**Table of Debye temperature, elastic constant C11, elastic constant C12 and volume per atom for crystals that contain gallium**

Ran 13 crystals that contain gallium in MACE with MACE-MPA-0. The table lists the resulting Debye temperature, elastic constant C11, elastic constant C12 and volume per atom.

\begin{tabular}{lrrrrr}
\hline
crystal & structure & elastic Debye temperature (K) & C11 (GPa) & C12 (GPa) & volume per atom (Å³) \\
\hline
GaIr3 & Cu3Au type & 331.6 & 391 & 246.7 & 14.623 \\
ZrGaCo2 & Heusler & 417.0 & 239 & 144.8 & 13.861 \\
LaYGa2O6 & P4/mmm & 551.6 & 306 & 128.4 & 11.661 \\
YSc2GaN4 & R-3m & 621.0 & 326 & 117.2 & 11.823 \\
Sc3GaO & Pm-3m & 494.6 & 184 & 66.0 & 16.748 \\
Ga5As2P2N & R3m & 306.7 & 109 & 64.8 & 20.057 \\
GaBSbP & P3m1 & 358.2 & 146 & 60.3 & 19.921 \\
Sc2GaCo & P4/mmm & 382.6 & 140 & 60.3 & 17.000 \\
AlGa5As5P & P3m1 & 317.9 & 121 & 54.4 & 23.205 \\
AlGa4As5 & R3m & 307.2 & 123 & 46.8 & 23.577 \\
Ga4In4Sb3As5 & P3m1 & 226.8 & 79 & 37.5 & 29.135 \\
GaInAs2 & R3m & 234.1 & 89 & 36.6 & 26.828 \\
Ga3SbAs2 & P3m1 & 253.8 & 93 & 32.8 & 25.707 \\
\hline
\end{tabular}

The volume per atom of Ga4In4Sb3As5 is the largest here, 29.135 Å³. That of LaYGa2O6 is the smallest, 11.661 Å³. As volume per atom goes up, elastic constant C11 mostly goes down. A few rows do not fit. Compare GaIr3 and LaYGa2O6. GaIr3 has the larger volume per atom, 14.623 Å³ against 11.661 Å³. But its elastic constant C11 is higher, 391 GPa against 306 GPa. A further exception is AlGa4As5 versus Ga5As2P2N. AlGa4As5 has volume per atom 23.577 Å³ and elastic constant C11 123 GPa. Ga5As2P2N has volume per atom 20.057 Å³ and elastic constant C11 109 GPa. The larger volume per atom goes with the higher elastic constant C11 here too.